# Table of elastic constant C12, shear modulus, lattice parameter a and band gap for crystals with the rock-salt structure

The table lists the elastic constant C12, shear modulus, lattice parameter a and band gap of 15 crystals with the rock-salt structure. All values were calculated with rev-vdW-DF2 in CP2K 2026.2.

| crystal | C12 (GPa) | shear modulus (GPa) | a (Å) | band gap (eV) |
|---|---|---|---|---|
| AlN | 160 | 222.3 | 4.0660 | 4.444 |
| InN | 110 | 96.8 | 4.7187 | 0.000 |
| CaO | 56 | 79.1 | 4.8204 | 3.669 |
| YP | 27 | 63.2 | 5.6551 | 0.000 |
| YAs | 23 | 54.1 | 5.8123 | 0.000 |
| CdO | 99 | 47.0 | 4.7612 | 0.000 |
| YSb | 17 | 38.4 | 6.1988 | 0.000 |
| NaF | 12 | 32.3 | 4.6550 | 6.322 |
| CaTe | 13 | 25.6 | 6.3583 | 1.468 |
| KF | 12 | 18.8 | 5.3414 | 6.044 |
| RbF | 11 | 15.1 | 5.6682 | 5.516 |
| KH | 5 | 11.9 | 5.6299 | 3.425 |
| CsF | 11 | 11.8 | 6.0465 | 5.239 |
| RbH | 4 | 9.7 | 5.9761 | 2.853 |
| CsH | 2 | 7.8 | 6.3568 | 2.196 |

The elastic constant C12 and the shear modulus tend to rise together. A higher elastic constant C12 usually goes with a higher shear modulus. CdO and YP go against this trend. CdO has the higher elastic constant C12 of the two, 99 GPa against 27 GPa. Yet its shear modulus is lower: 47.0 GPa against 63.2 GPa.